## Calculated density and elastic constant C11 for crystals of space group R3m that contain phosphorus

This table covers 8 crystals of space group R3m that contain phosphorus and gives density and elastic constant C11 for each. The values come from GFN1-xTB calculations run in tblite 0.8.0.

| crystal | density (g/cm³) | C11 (GPa) |
|---|---|---|
| Al7AsP6 | 2.5 | 125.1 |
| B5P4N | 3.0 | 344.7 |
| Al8As5P3 | 3.3 | 118.1 |
| Al4As3P | 3.5 | 115.8 |
| AlGa2In2P5 | 3.9 | 116.5 |
| B4As2PN | 4.5 | 296.9 |
| AlIn6As3P4 | 4.8 | 89.7 |
| In7As3P4 | 5.0 | 91.9 |

Density and elastic constant C11 run in opposite directions, as a rule. A higher density mostly comes with a lower elastic constant C11. Compare B4As2PN with Al8As5P3. The density is 4.5 g/cm³ for B4As2PN and 3.3 g/cm³ for Al8As5P3. The elastic constant C11 is 296.9 GPa and 118.1 GPa. So B4As2PN has the higher density and yet the higher elastic constant C11. The crystals that contain indium, 3 of them, have a mean density of 4.6 g/cm³. For those that do not, it is 3.4 g/cm³. At the top for density stands In7As3P4, with 5.0 g/cm³. At the bottom stands Al7AsP6, with 2.5 g/cm³.